**The lattice parameter a, elastic constant C12, heat capacity at 300 K and longitudinal speed of sound of crystals of the Cu3Au type**

Calculations with PBEsol in VASP give the lattice parameter a, elastic constant C12, heat capacity at 300 K and longitudinal speed of sound of the 9 crystals of the Cu3Au type collected in the table.

```
crystal   a (Å)  C12 (GPa)  isobaric heat capacity at 300 K (J/(K·mol of atoms))  longitudinal speed of sound (km/s)
TaCo3    3.5881        203                                                 23.95                                 6.1
Al3Ag    4.0340         61                                                 24.82                                 5.1
Ni3Pb    3.7498        132                                                 24.80                                 4.7
LiPt3    3.8268        168                                                 23.55                                 4.4
LuPt3    4.0123        165                                                 25.15                                 4.2
Ag3Pt    4.0070        139                                                 25.10                                 3.9
AgAu3    4.0700        149                                                 25.56                                 3.4
YPb3     4.8070         53                                                 26.10                                 2.6
LuTl3    4.6436         49                                                 26.13                                 2.5
```

The heat capacity at 300 K ranges from 23.55 J/(K·mol of atoms) for LiPt3 to 26.13 J/(K·mol of atoms) for LuTl3. Crystals with a larger lattice parameter a mostly have a higher heat capacity at 300 K as well. An exception is Al3Ag: its lattice parameter a is larger than that of LuPt3 (4.0340 Å against 4.0123 Å), yet its heat capacity at 300 K is lower (24.82 J/(K·mol of atoms) against 25.15 J/(K·mol of atoms)).